## Crystals of space group C2 that contain sulfur compared by band gap and volume per atom

Using VASP 6.6.1 at the PBE level, we computed the band gap and volume per atom of 12 crystals of space group C2 that contain sulfur. The table collects these results.

<table>
<tr><th>crystal</th><th>band gap (eV)</th><th>volume per atom (Å³)</th></tr>
<tr><td>Ti3Si3S2O2</td><td>0.00</td><td>14.70</td></tr>
<tr><td>Ti3Ge3S2O2</td><td>0.00</td><td>15.75</td></tr>
<tr><td>Ti3Sn3S2O2</td><td>0.00</td><td>18.29</td></tr>
<tr><td>Ti3Pb3S2O2</td><td>0.00</td><td>20.16</td></tr>
<tr><td>Ga2Ag2SeS3</td><td>0.75</td><td>22.94</td></tr>
<tr><td>Ge6Te3Se2S</td><td>0.25</td><td>25.65</td></tr>
<tr><td>In2TeS2</td><td>0.00</td><td>26.41</td></tr>
<tr><td>Ge2Se3S</td><td>1.74</td><td>28.57</td></tr>
<tr><td>GaInTeS</td><td>0.66</td><td>29.77</td></tr>
<tr><td>AlInTeS</td><td>0.54</td><td>29.97</td></tr>
<tr><td>Ge3SeS5</td><td>2.02</td><td>30.67</td></tr>
<tr><td>ZrSnSe2S2</td><td>1.02</td><td>33.51</td></tr>
</table>

Crystals with a larger band gap mostly have a larger volume per atom as well, although this is a tendency rather than a strict rule. Compare Ga2Ag2SeS3 with In2TeS2. Although Ga2Ag2SeS3 has the larger band gap of the two (0.75 eV against 0.00 eV), its volume per atom of 22.94 Å³ is smaller than the 26.41 Å³ of In2TeS2. Whether all of these crystals can be made is not something these calculations can show, and some of them exist only on paper.